## Volume per atom and formation energy across a set of crystals that contain gallium

The entries of the following table give the volume per atom and formation energy of 9 crystals that contain gallium, as computed with MACE-MPA-0 in MACE.

| crystal | volume per atom (Å³) | formation energy (eV/atom) |
|---|---|---|
| Ga2Tl2Te3S (Cmcm) | 31.3 | -0.440 |
| GaTl3S4 (I422) | 26.0 | -0.128 |
| Ga3InAs4 (R3m) | 25.2 | -0.302 |
| ScZr3GaIn (P3m1) | 21.4 | -0.329 |
| SmGa3Cu (I-4m2) | 18.4 | -0.503 |
| Ti2AlGa (Pmmm) | 15.9 | -0.442 |
| GaAl3N4 (Amm2) | 11.4 | -1.187 |
| GaAl3N4 (Pmc2_1) | 10.9 | -1.228 |
| GaAlN2 (P-6m2) | 10.7 | -0.780 |

In these crystals, a larger volume per atom generally goes along with a higher formation energy. Comparing Ga2Tl2Te3S with Ga3InAs4 shows a departure from the tendency: Ga2Tl2Te3S has the larger volume per atom (31.3 Å³ versus 25.2 Å³) but the lower formation energy (-0.440 eV/atom versus -0.302 eV/atom). Taking the 3 crystals that contain nitrogen as one group, their mean formation energy comes to -1.065 eV/atom, against -0.357 eV/atom for all other crystals in the table.